## Table of degree of spin polarisation near the Fermi level, Fermi velocity and net spin moment per atom for crystals that contain cobalt

The degree of spin polarisation near the Fermi level, Fermi velocity and net spin moment per atom of 7 crystals that contain cobalt were calculated with MS2, using GPAW, and are given in the table. The input structures are PBEsol relaxed structures. The mean atomic mass is fixed by the formula and is not a result of the runs.

| crystal | degree of spin polarisation (%) | mean Fermi velocity (×10⁵ m/s) | net moment per atom (μB) | mean atomic mass (u) |
|---|---|---|---|---|
| CoGe (CsCl type) | 24.3 | 8.06 | 0.445 | 65.78 |
| CoCu3 (Cmmm) | 26.2 | 5.32 | 0.460 | 62.39 |
| CoNi3 (Cu3Au type) | 50.8 | 4.28 | 1.001 | 58.75 |
| FeCo2 (P-3m1) | 53.2 | 3.90 | 1.990 | 57.90 |
| CoNiCu2 (Pmmm) | 51.7 | 3.82 | 0.615 | 61.18 |
| Co2Ir (CdI2 type) | 30.1 | 3.39 | 1.373 | 103.36 |
| Co3Rh (P-6m2) | 25.5 | 3.18 | 1.421 | 69.93 |

- The Fermi velocity of CoGe, 8.06 ×10⁵ m/s, is the highest in the table. That of Co3Rh, 3.18 ×10⁵ m/s, is the lowest.
- A higher Fermi velocity generally goes with a smaller net spin moment per atom here, though not in every case.
- One exception: the Fermi velocity of FeCo2 is higher than that of Co2Ir, 3.90 ×10⁵ m/s against 3.39 ×10⁵ m/s, yet its net spin moment per atom, 1.990 μB, is larger than 1.373 μB.